Point defects in crystals that contain silicon: defect formation energy, maximum shift of a host atom and density of states near the Fermi level

The table holds calculated defect formation energy, maximum shift of a host atom and density of states near the Fermi level. It covers 10 point defects in crystals that contain silicon. The method is PBEsol, and the program is Quantum ESPRESSO 7.5.

| crystal | crystal structure | defect | defect formation energy (eV) | max. shift of a host atom (Å) | DOS within 0.4 eV of the Fermi level (states/eV per atom) |
|---|---|---|---|---|---|
| HfSi | Pnma | Hf interstitial, cell of 33 atoms | 6.864 | 2.334 | 0.391 |
| IrSi2 | fluorite | N interstitial, cell of 49 atoms | 0.784 | 0.614 | 0.348 |
| Ti4Si7Ge | C2 | O interstitial, cell of 25 atoms | -0.992 | 0.347 | 0.358 |
| TaSi4C5 | P3m1 | Si vacancy (site 1 of 4), cell of 39 atoms | 6.765 | 0.275 | 0.247 |
| SiGe2C | P-4m2 | C-on-Si antisite, cell of 32 atoms | 0.586 | 0.274 | 0.082 |
| HfTiSi4 | Amm2 | Ti-on-Si antisite (site 1 of 4), cell of 30 atoms | -0.127 | 0.184 | 0.292 |
| Ru2Si | Pnma | Ru-on-Si antisite, cell of 24 atoms | 0.685 | 0.158 | 0.732 |
| ZrTiSi4 | Amm2 | Ti vacancy, cell of 29 atoms | 2.989 | 0.155 | 0.255 |
| Ti3NbSi4 | Pmmm | Si vacancy (site 2 of 2), −1.2% biaxial strain in the (001) plane, cell of 31 atoms | 2.253 | 0.095 | 0.637 |
| Co3NiSi8 | Cmmm | Ni-on-Co antisite (site 2 of 2), cell of 24 atoms | 0.165 | 0.026 | 0.219 |

In this table, maximum shift of a host atom and defect formation energy show no clear relation. The defect formation energy ranges from -0.992 eV for the O interstitial in Ti4Si7Ge to 6.864 eV for the Hf interstitial in HfSi. Defect energies use the pure elements as the reference for exchanged atoms. Every defect is neutral.